**Values of minimum direct gap and formation energy across crystals that contain chlorine**

Calculations with r2SCAN in VASP give the minimum direct gap and formation energy of 12 crystals that contain chlorine, collected in the table. Mean atomic masses follow from the composition and are not outputs of the calculations.

| crystal | structure | mean atomic mass (u) | minimum direct gap (eV) | formation energy (eV/atom) |
|---|---|---|---|---|
| Sr2Cl2O | Cmmm | 52 | 4.23 | -2.75 |
| Cs2ClF | R-3m | 80 | 5.63 | -2.53 |
| RbK2ScCl6 | Fm-3m | 42 | 4.64 | -2.26 |
| CsKICl | R3m | 84 | 4.36 | -2.02 |
| Rb2ICl | P4/mmm | 83 | 4.22 | -1.98 |
| RbKLiInCl6 | F-43m | 46 | 3.62 | -1.89 |
| Cs2GeSnCl6 | Pm | 67 | 3.90 | -1.58 |
| AlCl3 | P321 | 33 | 3.56 | -1.53 |
| CsRbTl2Cl6 | F-43m | 84 | 1.77 | -1.52 |
| Li5NCl2 | R-3m | 15 | 2.76 | -1.30 |
| Ga4Cl7 | R-3m | 48 | 3.51 | -1.06 |
| AgCl | rock salt | 72 | 3.52 | -0.62 |

At the extremes of minimum direct gap lie Cs2ClF, with 5.63 eV, and CsRbTl2Cl6, with 1.77 eV. A higher formation energy mostly goes with a smaller minimum direct gap. The trend does not hold for AgCl and CsRbTl2Cl6. Although the formation energy of AgCl is higher (-0.62 eV/atom versus -1.52 eV/atom), its minimum direct gap, 3.52 eV, is larger than that of CsRbTl2Cl6, 1.77 eV. AlCl3 (formation energy -1.53 eV/atom, minimum direct gap 3.56 eV) and CsRbTl2Cl6 (formation energy -1.52 eV/atom, minimum direct gap 1.77 eV) match in formation energy but not in minimum direct gap.